I computed the volume per atom and density for 15 crystals of four elements with CHGNet 0.3.0, using the chgnet package, and collect the results in the following table. I did not calculate the mean atomic mass. It is fixed by the chemical formula alone.

| crystal | structure | volume per atom (Å³) | mean atomic mass (u) | density (g/cm³) |
|---|---|---|---|---|
| LuNbPb2O6 | P4/mmm | 14.7 | 77.83 | 8.8 |
| Cs2AgBiCl6 | Fm-3m | 32.8 | 79.54 | 4.0 |
| Ca2Zn2SeS3 | P3m1 | 26.3 | 48.26 | 3.1 |
| Al5GaAs3P3 | P3m1 | 22.0 | 43.53 | 3.3 |
| ScMn2BiO6 | R3 | 12.3 | 45.98 | 6.2 |
| AlGa4As4P | Cm | 23.0 | 63.65 | 4.6 |
| RbKPt2O3 | R-3m | 30.0 | 80.39 | 4.4 |
| NiPdSiGe | Pmn2_1 | 14.4 | 66.46 | 7.7 |
| Ti2TaNbO8 | C2/m | 11.5 | 41.47 | 6.0 |
| Cu2ZnSnS4 | I-42m | 20.4 | 54.93 | 4.5 |
| Sc2AlIn2N5 | C2/m | 11.5 | 41.66 | 6.0 |
| KSn2BiO6 | P4/mmm | 13.8 | 58.15 | 7.0 |
| Ba4FeNiO8 | Pc | 17.7 | 56.56 | 5.3 |
| CsRbBi2F8 | P2/m | 19.6 | 65.69 | 5.6 |
| RuSnPb2O6 | P4/mmm | 13.5 | 73.02 | 9.0 |

The density and the volume per atom tend to move in opposite directions: where the density is higher, the volume per atom is mostly smaller. I note an exception in LuNbPb2O6 and Ti2TaNbO8: LuNbPb2O6 has the higher density (8.8 g/cm³, against 6.0 g/cm³ for Ti2TaNbO8), while its volume per atom of 14.7 Å³ is larger than the 11.5 Å³ of Ti2TaNbO8. Although the atoms of LuNbPb2O6 take up more room, LuNbPb2O6 is the denser of the two. The reason is that its mean atomic mass, 77.83 u, is higher than that of Ti2TaNbO8, 41.47 u. The same happens for NiPdSiGe and Sc2AlIn2N5. Of the two, NiPdSiGe has the higher density (7.7 g/cm³, compared with 6.0 g/cm³ for Sc2AlIn2N5), and still its volume per atom, 14.4 Å³, is larger than the 11.5 Å³ I get for Sc2AlIn2N5. NiPdSiGe is denser than Sc2AlIn2N5 although it has the larger volume per atom, because its atoms are heavier on average: 66.46 u against 41.66 u.